Computed band gaps, crystals of space group P6_3/mmc that contain sulfur

We calculate the band gaps of 6 crystals of space group P6_3/mmc that contain sulfur with MS-PBEl, using VASP, and collect the results in the table below. We take the structures from an earlier relaxation with r2SCAN+D3(BJ). The column for mean atomic mass comes from the formula alone.

| crystal | band gap (eV) | mean atomic mass (u) |
|---|---|---|
| TiS2 | 0.00 | 37.33 |
| ZrS2 | 0.26 | 51.78 |
| NbS2 | 0.00 | 52.34 |
| SnS2 | 0.48 | 60.94 |
| HfS2 | 0.35 | 80.87 |
| TaS2 | 0.00 | 81.69 |

Across the table, mean atomic mass and band gap vary without a clear pattern between them. Compare ZrS2 and NbS2: almost equal in mean atomic mass (51.78 u, 52.34 u), they part clearly in band gap (0.26 eV, 0.00 eV).